Here 9 point defects in crystals that contain molybdenum are set side by side by their maximum shift of a host atom, gap between filled and empty levels, defect formation energy and outward shift of the neighbours. Every value was computed with r2SCAN+D3(BJ)-ATM using the unnamed code.

| crystal | crystal structure | defect | max. shift of a host atom (Å) | gap between filled and empty levels (eV) | defect formation energy (eV) | mean outward shift of neighbours (Å) |
|---|---|---|---|---|---|---|
| WMo3Se8 | P-6m2 | Se vacancy (site 4 of 4), cell of 47 atoms | 0.05 | 0.307 | 3.23 | 0.0 |
| W3MoS8 | P-6m2 | S vacancy (site 1 of 4), cell of 47 atoms | 0.05 | 0.526 | 3.52 | 0.0 |
| Mo2SBr2 | Cmcm | S vacancy (4-fold site), cell of 29 atoms | 0.16 | 1.333 | 3.39 | 0.0 |
| WMo3S8 | Pmm2 | S vacancy (site 1 of 4), cell of 23 atoms | 0.04 | 0.346 | 3.41 | 0.0 |
| Mo4TeSe4S3 | Cm | Se-on-S antisite (site 3 of 3), cell of 24 atoms | 0.02 | 0.861 | 0.50 | 0.0 |
| W2Mo2TeSe7 | P3m1 | W vacancy (site 2 of 2), cell of 35 atoms | 0.07 | 0.000 | 5.06 | 0.0 |
| MoS2 | P6_3/mmc | S-on-Mo antisite, cell of 24 atoms | 0.06 | 0.162 | 3.17 | 0.0 |
| W2Mo2TeS7 | P3m1 | Mo vacancy (site 1 of 2), cell of 35 atoms | 0.34 | 0.434 | 6.43 | 0.0 |
| Mo2SeS3 | P3m1 | Se-on-Mo antisite (next to 3 S and 3 Se), cell of 24 atoms | 0.20 | 0.032 | 6.33 | 0.1 |

At one end of the range stands the Mo vacancy in W2Mo2TeS7, whose defect formation energy of 6.43 eV is the highest here. At the other end is the Se-on-S antisite in Mo4TeSe4S3, with 0.50 eV. As a rule, crystals with a larger maximum shift of a host atom here also have a higher defect formation energy, though the pattern is not without exceptions. The trend does not always hold. The S-on-Mo antisite in MoS2 has a larger maximum shift of a host atom than the S vacancy in WMo3S8 (0.06 Å against 0.04 Å), yet its defect formation energy is lower: 3.17 eV compared with 3.41 eV. Another counterexample comes from the S vacancy in Mo2SBr2 and the S vacancy in W3MoS8. Although the S vacancy in Mo2SBr2 has a larger maximum shift of a host atom (0.16 Å versus 0.05 Å), its defect formation energy is lower than that of the S vacancy in W3MoS8, at 3.39 eV against 3.52 eV.

These are neutral defects, and their energies are measured against the pure elements with which atoms are exchanged.